Here I collect 10 films with (0001) faces together with their band gap and electron affinity. All values come from my own LDA calculations in Quantum ESPRESSO 7.5. I should add that the structures themselves were relaxed earlier with PBE, not with the method used for these values.

| crystal | crystal structure | film | band gap (eV) | electron affinity (eV) |
|---|---|---|---|---|
| Al5In2N7(0001) | – | 15 Å, In at the surface | 0.4 | 2.6 |
| SiGe(0001) | R-3m | 6.5 Å, H-capped | 1.2 | 3.7 |
| Ge15Sb2N18(0001) | – | 8 Å, Sb at the surface | 0.7 | 4.7 |
| In2O3(0001) | R-3c | 9.8 Å | 1.2 | 5.6 |
| GeO2(0001) | P3_221 | 5.8 Å | 2.0 | 6.5 |
| Ge3N4(0001) | P6_3/m | 6.2 Å | 1.0 | 5.6 |
| Ge15As2N18(0001) | – | 8 Å, As at the surface | 0.8 | 4.9 |
| AlN(0001) | – | 15 Å, Al at the surface | 3.2 | 2.3 |
| Ga2O3(0001) | R-3c | 9.1 Å | 2.6 | 4.6 |
| Al2O3(0001) | R-3c | 4.4 Å | 3.3 | 2.6 |

In this set, the band gap and the electron affinity appear to vary independently of each other. The mean band gap is 2.3 eV for the 4 crystals that contain oxygen and 1.2 eV for all others.